The table lists mean nearest-neighbour distance, density and formation energy for 13 crystals that contain aluminium, calculated at the r2SCAN-L level with VASP. The formula alone fixes the mean atomic mass, so this column is not a computed result.

| crystal | structure | mean atomic mass (u) | mean nearest-neighbour distance (Å) | density (g/cm³) | formation energy (eV/atom) |
|---|---|---|---|---|---|
| Sc3AlCu2 | P4/mmm | 48.2 | 2.8141 | 4.505 | −0.3453 |
| AlSb | Cm | 74.4 | 2.7364 | 4.823 | 0.1413 |
| TaAl5 | R32 | 52.6 | 2.7292 | 5.523 | −0.1998 |
| Al4TeS3 | Pm-3m | 41.5 | 2.6871 | 3.549 | −0.3756 |
| Ta2AlW | P4_2/mmc | 143.2 | 2.6266 | 14.213 | −0.1142 |
| AlGaCu2Te4 | I-4 | 91.8 | 2.5986 | 5.545 | −0.3680 |
| Al2Cu | I4_1/amd | 39.2 | 2.5850 | 4.395 | −0.0966 |
| Al3RhRu2 | P4/mmm | 64.3 | 2.5783 | 7.992 | −0.8309 |
| Al3Cu2Rh | P4/mmm | 51.8 | 2.5745 | 6.545 | −0.4798 |
| AlGaInAs3 | I4mm | 72.7 | 2.5380 | 5.545 | −0.1463 |
| AlP | NiAs type | 29.0 | 2.5135 | 3.032 | −0.4166 |
| Na2AlBSe4 | I-4 | 50.0 | 2.3262 | 3.638 | −0.8686 |
| RbAlC2O6 | R-3 | 23.2 | 1.5083 | 3.181 | −2.0191 |

The formation energy of AlSb, 0.1413 eV/atom, is the highest formation energy listed, while that of RbAlC2O6, −2.0191 eV/atom, is the lowest formation energy. As a rule, though not strictly, formation energies and mean nearest-neighbour distances rise together in this table. Al2Cu and Sc3AlCu2 go against this tendency: Al2Cu has the higher formation energy (−0.0966 eV/atom against −0.3453 eV/atom), yet its mean nearest-neighbour distance is smaller (2.5850 Å against 2.8141 Å).